**Crystals that contain titanium and their bulk modulus, transverse speed of sound, volume per atom and density**

We ran MACE-MPA-0 calculations in MACE on 9 crystals that contain titanium, and what you see in the table are the resulting bulk modulus, transverse speed of sound, volume per atom and density. Whether all of these crystals can be made is a separate question that calculations of this kind do not answer, since some exist only on paper.

```
crystal      structure  bulk modulus (GPa)  transverse speed of sound (km/s)  volume per atom (Å³)  density (g/cm³)
TiCrAgS4          Imma                  84                               2.5                19.638            4.058
MgTiZnSnO6          R3                 121                               3.2                11.343            5.157
Ba4TiSn3O12      Im-3m                 139                               3.6                14.225            6.684
TiNbO4              Pc                 165                               3.6                10.324            5.489
Ti3AlO6             R3                 207                               3.7                10.158            4.358
TiNbMo2           Imm2                 207                               2.8                16.386            8.428
Hf2TiCrN4         P2/m                 214                               3.2                10.418           10.218
HfTi2N3          P-3m1                 255                               4.2                10.324            8.478
HfTi2N3         I4/mmm                 257                               4.1                10.445            8.379
```

If you sort by bulk modulus, you'll see that the density mostly goes up along with it, so a higher bulk modulus tends to come with a higher density. Against the trend, Ti3AlO6 has a higher bulk modulus than Ba4TiSn3O12, 207 GPa against 139 GPa, and a density that is lower, 4.358 g/cm³ against 6.684 g/cm³. There is another exception in HfTi2N3 (I4/mmm) and Hf2TiCrN4. Of the two, HfTi2N3 (I4/mmm) has the higher bulk modulus, 257 GPa against 214 GPa, yet its density is lower than that of Hf2TiCrN4: 8.379 g/cm³ compared with 10.218 g/cm³. Averaged over the 3 crystals that contain nitrogen, the bulk modulus is 242 GPa, while the others come to 154 GPa. The bulk modulus spans from 84 GPa for TiCrAgS4 up to 257 GPa for HfTi2N3 (I4/mmm).